For 10 crystals that contain boron, we calculated the density and volume per atom. The calculations used BLYP and were carried out in VASP. The calculations did not produce the mean atomic mass. It follows from the formula of each crystal.

| crystal | structure | density (g/cm³) | volume per atom (Å³) | mean atomic mass (u) |
|---|---|---|---|---|
| BN | zinc blende | 3.40 | 6.1 | 12.41 |
| BN | wurtzite | 3.40 | 6.1 | 12.41 |
| MgB2 | P6/mmm | 2.61 | 9.7 | 15.31 |
| CaBeBC | P3m1 | 2.38 | 12.5 | 17.98 |
| BP | zinc blende | 2.86 | 12.1 | 20.89 |
| BAs | zinc blende | 4.90 | 14.5 | 42.87 |
| ZrB | rock salt | 5.54 | 15.3 | 51.02 |
| ZrB | P4/mmm | 4.65 | 18.2 | 51.02 |
| HfB2 | P6/mmm | 10.82 | 10.2 | 66.70 |
| CeRh3B2 | P6/mmm | 9.20 | 14.2 | 78.41 |

Look down the table, and a pattern appears. A higher mean atomic mass generally goes with a higher density. CaBeBC and BN (zinc blende) go against this tendency. CaBeBC has the higher mean atomic mass, 17.98 u against 12.41 u. Yet its density is lower, 2.38 g/cm³ against 3.40 g/cm³. CaBeBC is built from heavier atoms than BN (zinc blende). Even so, its density is lower. Each atom in CaBeBC has 12.5 Å³ of room, while in BN (zinc blende) it has only 6.1 Å³. Because density is mass per volume, the looser packing decides the outcome. Moving one element down its group yields the series BN (zinc blende) 3.40 g/cm³, BP 2.86 g/cm³, BAs 4.90 g/cm³. The density changes direction somewhere along it.